Below are volume per atom and band gap of 15 crystals that contain sulfur. They come from AM05 calculations run in VASP 6.6.1. No calculation was needed for the mean atomic mass. The formula gives it.

```
crystal	structure	mean atomic mass (u)	volume per atom (Å³)	band gap (eV)
ZnS	P6_3mc	48.72	19.398	2.2
AlGaS3	Cm	38.58	18.957	1.3
VCu3Se2S2	Cmm2	57.96	20.157	0.9
Bi2SO2	Pnnm	96.40	17.458	0.8
CdS	NiAs type	72.23	20.222	0.7
CdPbS2	C2/m	95.93	22.847	0.6
Al2NiS4	C2/m	34.41	15.932	0.2
NaBiS2	P4/mmm	74.02	22.576	0.0
Li6CS	P-6m2	10.71	12.230	0.0
InAgSeS	R3m	83.43	20.499	0.0
Sn3Te2S	I4/mmm	107.23	28.846	0.0
Cu3AsS4	P-43m	49.23	17.958	0.0
V2NiS4	C2/m	41.26	14.020	0.0
InBiS2	P-6m2	96.98	28.373	0.0
NiS	NiAs type	45.38	12.699	0.0
```

- For the volume per atom, Li6CS marks the low end of the table and Sn3Te2S the high end.
- The volume per atom and the mean atomic mass tend to rise together.
- The tendency does not hold for VCu3Se2S2 and Bi2SO2. VCu3Se2S2 has a larger volume per atom (20.157 Å³ vs. 17.458 Å³). Its mean atomic mass is nonetheless lower (57.96 u vs. 96.40 u).
- Averaged over the 3 crystals that contain nickel, the volume per atom is 14.217 Å³. The remaining crystals give 20.793 Å³.